Crystals that contain magnesium, computed mean nearest-neighbour distance and minimum direct gap

This table covers 9 crystals that contain magnesium. The columns give mean nearest-neighbour distance and minimum direct gap, calculated with HISS+SOC in the unnamed code.

```
crystal           mean nearest-neighbour distance (Å)  minimum direct gap (eV)
Mg5ZnTe6 (P-31m)                               2.9337                      0.5
MgGeP2 (I-42d)                                 2.3702                      2.4
MgBi2O6 (C2/m)                                 1.9951                      2.7
MgSb2O6 (C2/m)                                 1.9130                      4.6
MgTa2O6 (C2/m)                                 1.8718                      7.0
MgNb2O6 (C2/m)                                 1.8568                      6.5
MgV2O6 (C2/m)                                  1.7124                      5.3
MgAs2O6 (C2/m)                                 1.6977                      6.2
MgP2O6 (C2/m)                                  1.5657                      8.8
```

The mean nearest-neighbour distance is largest for Mg5ZnTe6 (2.9337 Å) and smallest for MgP2O6 (1.5657 Å). Crystals with a larger minimum direct gap mostly have a smaller mean nearest-neighbour distance. MgTa2O6 does not follow this. Its minimum direct gap is larger than that of MgV2O6, 7.0 eV against 5.3 eV. Yet its mean nearest-neighbour distance is larger: 1.8718 Å against 1.7124 Å.